We calculate the density, lattice parameter a and formation energy of 8 crystals with the half-Heusler structure with PET-MAD-S 1.6, using UPET, and collect the values in the table below. The mean atomic mass in the table follows from the formula and is not a calculated result.

| crystal | mean atomic mass (u) | density (g/cm³) | a (Å) | formation energy (eV/atom) |
|---|---|---|---|---|
| TiPtSi | 90.3 | 8.916 | 5.8666 | -1.040 |
| ZrRuTe | 106.6 | 8.508 | 6.2973 | -0.764 |
| PdPtSi | 109.9 | 11.917 | 5.6847 | -0.732 |
| TiRuTe | 92.2 | 8.067 | 6.1063 | -0.668 |
| YCdPd | 102.6 | 6.986 | 6.6389 | -0.565 |
| CaHgBi | 149.9 | 8.108 | 7.1684 | -0.526 |
| AlGaAu | 97.9 | 8.809 | 6.0499 | -0.347 |
| ScTlGe | 107.3 | 6.985 | 6.7398 | 0.233 |

- Of all entries, CaHgBi reaches the largest lattice parameter a (7.1684 Å), while PdPtSi shows the smallest (5.6847 Å).
- Ranking the crystals by density and by lattice parameter a gives broadly opposite orders, with a higher density usually meaning a smaller lattice parameter a.
- CaHgBi departs from this tendency: its density is higher than that of YCdPd (8.108 g/cm³ against 6.986 g/cm³), yet its lattice parameter a is larger (7.1684 Å against 6.6389 Å).